## Minimum direct gap, electron affinity, ionisation energy and surface energy of films that contain sulfur

For 8 films that contain sulfur, minimum direct gap, electron affinity, ionisation energy and surface energy were calculated with LDA, using GPAW. The results are collected below.

| crystal | crystal structure | film | minimum direct gap (eV) | electron affinity (eV) | ionisation energy (eV) | surface energy (J/m²) |
|---|---|---|---|---|---|---|
| SrS(001) | rock salt | 11.8 Å | 2.243 | 2.50 | 4.740 | 0.51 |
| ZnCdHgS3(010) | Imm2 | 7.9 Å | 1.226 | 4.67 | 5.897 | 0.48 |
| ZrSnS4(110) | Imma | 5.1 Å | 0.926 | 5.30 | 6.161 | 0.51 |
| Ga2S3(100) | Imm2 | 9.1 Å | 1.874 | 4.30 | 6.170 | 0.62 |
| MgHgS2(11-20) | R3m | 4.1 Å | 2.570 | 3.80 | 6.286 | 0.40 |
| MgS(10-10) | P6_3mc | 6.9 Å | 3.031 | 3.41 | 6.387 | 0.71 |
| In2S3(11-20) | R-3 | 9.7 Å | 1.128 | 5.57 | 6.697 | 0.49 |
| SiS2(110) | I-42d | 17.1 Å | 2.331 | 4.59 | 6.830 | 0.82 |

Crystals with larger minimum direct gaps mostly have smaller electron affinities. MgHgS2(11-20) and SrS(001) go against this. MgHgS2(11-20) has the larger minimum direct gap (2.570 eV against 2.243 eV), yet its electron affinity, 3.80 eV, is larger than that of SrS(001), 2.50 eV. MgS(10-10) and ZrSnS4(110) mark the two ends of the range in minimum direct gap, with 3.031 eV and 0.926 eV.